# Crystals of space group P3m1, phonon-limited hole mobility at 300 K and Poisson's ratio

Calculated phonon-limited hole mobility at 300 K and Poisson's ratio for 10 crystals of space group P3m1 (PBEsol, Quantum ESPRESSO 7.5). The mobility also draws on other calculations: HSE06 bands from VASP, and GGA electron–phonon couplings from Quantum ESPRESSO.

```
crystal  hole mobility at 300 K (cm²/(V s))  Poisson's ratio
InBSbP                                707.0             0.25
CdZnS2                                 27.3             0.35
InAlN2                                 34.7             0.30
AlBPN                                 185.0             0.22
SrAlGeH                               229.9             0.18
MgCdSeS                                16.9             0.37
Al2InN3                                26.3             0.29
SiC                                   116.5             0.17
AlInAsP                               187.6             0.29
AlAgS2                                 12.4             0.32
```

The Poisson's ratio broadly runs against the phonon-limited hole mobility at 300 K: a higher phonon-limited hole mobility at 300 K usually comes with a lower Poisson's ratio. The trend fails for InBSbP and SiC. Although the phonon-limited hole mobility at 300 K of InBSbP is higher (707.0 cm²/(V s), against 116.5 cm²/(V s)), its Poisson's ratio is higher, at 0.25 against 0.17. The 3 crystals that contain sulfur have a mean Poisson's ratio of 0.35, the others one of 0.24.